Crystals that contain lanthanum: formation energy and mean nearest-neighbour distance

Each of the 13 crystals that contain lanthanum in this table has its formation energy and mean nearest-neighbour distance given, calculated with r2SCAN in the unnamed plane-wave code.

| crystal | structure | formation energy (eV/atom) | mean nearest-neighbour distance (Å) |
|---|---|---|---|
| BaLaNi2O6 | P4/mmm | -2.1043 | 2.0739 |
| La3Eu3Ga2O10 | Fmm2 | -2.9137 | 2.0933 |
| La2TiRuO6 | P4/mmm | -2.9275 | 2.1009 |
| NaLaHf2O6 | Cmmm | -3.4826 | 2.1686 |
| KLaHf2O6 | I-42m | -3.5242 | 2.1873 |
| LaNiBP | P4/nmm | -0.7980 | 2.2389 |
| LaAg2SbSe2O2 | P4mm | -1.3904 | 2.5210 |
| La2Y2O | P4/mmm | -1.1692 | 2.6851 |
| La3MgO | Pm-3m | -1.3203 | 2.7744 |
| La3Au3As4 | I-43d | -1.0657 | 2.8246 |
| La7Ni3 | P6_3mc | -0.2059 | 2.8500 |
| La2CdNiSb4 | P-4m2 | -0.7856 | 2.9920 |
| La2InNiSb4 | P-4m2 | -0.7313 | 3.0248 |

Crystals with a larger mean nearest-neighbour distance mostly have a higher formation energy too. KLaHf2O6 and BaLaNi2O6 go against this. KLaHf2O6 has the larger mean nearest-neighbour distance, 2.1873 Å to 2.0739 Å, while its formation energy of -3.5242 eV/atom is lower than the -2.1043 eV/atom of BaLaNi2O6. The mean nearest-neighbour distance ranges from 2.0739 Å for BaLaNi2O6 up to 3.0248 Å for La2InNiSb4.